The values in the table below are the density, volume per atom and formation energy of 16 crystals of space group P4/mmm that contain fluorine, calculated with PET-MAD-S 1.6 using UPET 0.3.1. The column with the mean atomic mass needs no calculation, as it is fixed by the formula.

```
crystal    density (g/cm³)  volume per atom (Å³)  formation energy (eV/atom)  mean atomic mass (u)
RbWAs2F               6.79                21.436                     -0.5885                 87.63
CsRbPb2F6             5.59                22.164                     -2.6997                 74.68
RbWP2F                5.88                19.781                     -0.6718                 70.05
RbWN2F                7.75                13.563                     -0.9352                 63.26
AuHF2                 6.45                15.187                     -0.6208                 58.99
Rb2ClF                3.07                30.474                     -2.4655                 56.35
Rb2CuBiF6             5.06                18.309                     -2.4116                 55.75
AlTlF4                6.10                13.935                     -3.2747                 51.23
Cu2ClF                5.42                13.897                     -0.6803                 45.38
Na2CuBiF6             4.20                17.115                     -2.2427                 43.25
K2NaBiF6              3.83                18.401                     -2.7830                 42.42
BaMgF4                4.56                14.416                     -3.7613                 39.60
SrZnF4                4.84                13.083                     -3.2758                 38.17
RbAlF4                3.73                13.991                     -3.6655                 31.41
SrMgF4                4.01                12.970                     -3.8768                 31.32
CaMgF4                3.32                11.688                     -3.9386                 23.40
```

The density follows the mean atomic mass fairly well, in the sense that crystals whose mean atomic mass is higher mostly have a higher density too. An example that does not follow the pattern is Rb2ClF, whose mean atomic mass of 56.35 u exceeds the 38.17 u of SrZnF4, while the density of Rb2ClF (3.07 g/cm³) is lower than that of SrZnF4 (4.84 g/cm³). Density is the mean atomic mass divided by the volume per atom, so the heavier atoms of Rb2ClF are outweighed by the room they take up, 30.474 Å³ per atom against 13.083 Å³ for SrZnF4. That is why Rb2ClF ends up the less dense of the two.

Whether all of these crystals can be made is not something these calculations can tell, and some of them exist only on paper so far.